## Calculated outward shift of the neighbours, maximum shift of a host atom and defect formation energy for point defects in crystals that contain tellurium

For 11 point defects in crystals that contain tellurium, PBE calculations in the unnamed code yield the outward shift of the neighbours, maximum shift of a host atom and defect formation energy shown in the table.

| crystal | crystal structure | defect | mean outward shift of neighbours (Å) | max. shift of a host atom (Å) | defect formation energy (eV) |
|---|---|---|---|---|---|
| Hg2TeS | P-4m2 | Hg vacancy, −0.5% biaxial strain in the (001) plane, cell of 31 atoms | −0.194 | 0.394 | 1.5 |
| Hg6TeSe5 | P3m1 | Hg vacancy (site 5 of 6), cell of 35 atoms | −0.140 | 0.244 | 2.0 |
| GaAuGeTe4 | I-4 | Ge vacancy, cell of 34 atoms | −0.183 | 0.183 | 1.9 |
| GaInTe2 | P4/mmm | Ga-on-Te antisite (next to 4 Ga and 2 In), cell of 32 atoms | −0.194 | 0.449 | 0.9 |
| In2Te3 | Immm | Te vacancy (site 1 of 4), cell of 29 atoms | −0.091 | 0.304 | 0.4 |
| Mg2ZnCdTe4 | P1 | Zn vacancy (site 1 of 2), cell of 31 atoms | −0.038 | 0.213 | 2.7 |
| Zr6MnTe2 | P-62m | Mn-on-Zr antisite (13-fold site), cell of 27 atoms | −0.032 | 0.136 | 1.5 |
| Ge2TeSe2S | – | S-on-Ge antisite (next to 2 S and 4 Se), sheet, cell of 36 atoms | 0.015 | 0.146 | 1.7 |
| Ga2TeSe | – | Ga vacancy (next to 1 Ga and 3 Se), sheet, cell of 63 atoms | −0.598 | 1.554 | 2.4 |
| In2TeSe | P4/mmm | Se-on-In antisite (next to 4 Se and 2 Te), cell of 32 atoms | 0.128 | 0.329 | 0.9 |
| ZnCdTe2 | R3m | Cd vacancy, cell of 27 atoms | −0.283 | 0.333 | 2.3 |

Crystals with a larger maximum shift of a host atom mostly have a smaller outward shift of the neighbours. One exception is the Se-on-In antisite in In2TeSe compared with the Ge vacancy in GaAuGeTe4. Its maximum shift of a host atom is larger (0.329 Å against 0.183 Å), while its outward shift of the neighbours is larger (0.128 Å against −0.183 Å). The Ga vacancy in Ga2TeSe tops the table in maximum shift of a host atom with 1.554 Å. The Mn-on-Zr antisite in Zr6MnTe2 sits at the bottom with 0.136 Å.

The defects carry no charge. Their energies assume that atoms are exchanged with the pure elements.